For 11 crystals that contain hydrogen, the formation energy, band gap, density and mean nearest-neighbour distance were calculated with PBEsol in GPAW. The results follow.

```
crystal           formation energy (eV/atom)  band gap (eV)  density (g/cm³)  mean nearest-neighbour distance (Å)
Hf2Te2H3F (Fmmm)                       −0.61            0.0            6.110                                2.166
YInAg2H8 (I-4)                          0.05            0.0            5.685                                1.878
ZnGeH6 (R-3)                            0.29            0.0            2.919                                1.710
BaScSiH (P-6m2)                        −0.48            0.0            4.034                                2.498
ZrMoH (Amm2)                           −0.16            0.0            8.058                                2.003
AlFe3H (Pm-3m)                         −0.21            0.0            6.682                                1.976
CuH (wurtzite)                          0.08            0.6            6.877                                1.717
YH2F (P4/mmm)                          −1.50            2.3            2.375                                2.123
Ca3H2I4 (I4/mmm)                       −1.22            2.3            3.085                                2.620
NaLi3H4 (Pm-3m)                        −0.33            3.2            1.030                                2.128
Na2PtH6 (Fm-3m)                        −0.40            3.3            4.362                                1.845
```

- Of all entries, Ca3H2I4 has the largest mean nearest-neighbour distance, at 2.620 Å. ZnGeH6 has the smallest, at 1.710 Å.
- A larger mean nearest-neighbour distance generally goes with a lower formation energy.
- An exception is BaScSiH. With a larger mean nearest-neighbour distance than YH2F (2.498 Å and 2.123 Å), it has the higher formation energy (−0.48 eV/atom and −1.50 eV/atom).
- The mean nearest-neighbour distance hardly separates YH2F (2.123 Å) from NaLi3H4 (2.128 Å). Their formation energies, −1.50 eV/atom and −0.33 eV/atom, differ distinctly.

PBEsol usually underestimates band gaps relative to measurement.